This section turns to 8 point defects in crystals that contain cadmium, whose gap between filled and empty levels and maximum shift of a host atom were computed with PBEsol as implemented in the unnamed code and are listed in the table that follows.

```
crystal     crystal structure                                                defect  gap between filled and empty levels (eV)  max. shift of a host atom (Å)
Cd2SeS                 P4/mmm                    S-on-Se antisite, cell of 32 atoms                                     0.000                          0.062
Zn3CdO4                  P3m1             O vacancy (site 3 of 4), cell of 31 atoms                                     0.867                          0.287
BeCdGe2As4                I-4                   Ge-on-As antisite, cell of 32 atoms                                     0.000                          0.096
Cd2AsP3                    C2                      P interstitial, cell of 25 atoms                                     0.000                          1.757
ZnCdSn2O6                  R3                   Sn-on-Zn antisite, cell of 40 atoms                                     0.000                          0.164
MnCdTe2                    Cm  Te vacancy (next to 1 Cd and 3 Mn), cell of 31 atoms                                     0.779                          1.281
Cd2SnO4                  Pbam                     Sn interstitial, cell of 29 atoms                                     0.000                          2.209
CdS               zinc blende                           S vacancy, cell of 31 atoms                                     1.803                          0.419
```

Of all the crystals listed, the Sn interstitial in Cd2SnO4 shows the largest maximum shift of a host atom (2.209 Å), while the smallest maximum shift of a host atom belongs to the S-on-Se antisite in Cd2SeS (0.062 Å). For the crystals considered here, knowing the gap between filled and empty levels says little about the maximum shift of a host atom, as no consistent relation between them can be seen.